Calculations with PBE in Quantum ESPRESSO give the formation energy and volume per atom of 13 crystals that contain hydrogen, collected in the table.

| crystal | formation energy (eV/atom) | volume per atom (Å³) |
|---|---|---|
| AlH3S3 (P2_12_12_1) | -0.43 | 14.474 |
| Cu2H2SO (Pm) | -0.28 | 11.698 |
| TiCrH (Amm2) | -0.06 | 10.120 |
| SiH2S (P4/mmm) | 0.18 | 12.540 |
| CsKGeH6O6 (R3) | -1.30 | 11.777 |
| Y2GaH9 (P-3m1) | -0.05 | 15.844 |
| ZrSnH3 (Cmcm) | -0.20 | 11.982 |
| Zr2SnPbH6 (Amm2) | -0.15 | 12.461 |
| Na2HCl (R-3m) | -0.98 | 19.128 |
| CsKPbH6O6 (R3) | -1.15 | 12.730 |
| AlTlH4 (I4/mcm) | 0.11 | 12.160 |
| KVH3 (cubic perovskite) | -0.05 | 11.745 |
| YHO (P4/nmm) | -2.29 | 12.633 |

SiH2S has the highest formation energy in the table at 0.18 eV/atom, while YHO has the lowest at -2.29 eV/atom. Knowing the volume per atom of a crystal in this table says little about its formation energy.

Volumes obtained with PBE tend to exceed experimental values by a small margin, which lowers the calculated densities accordingly.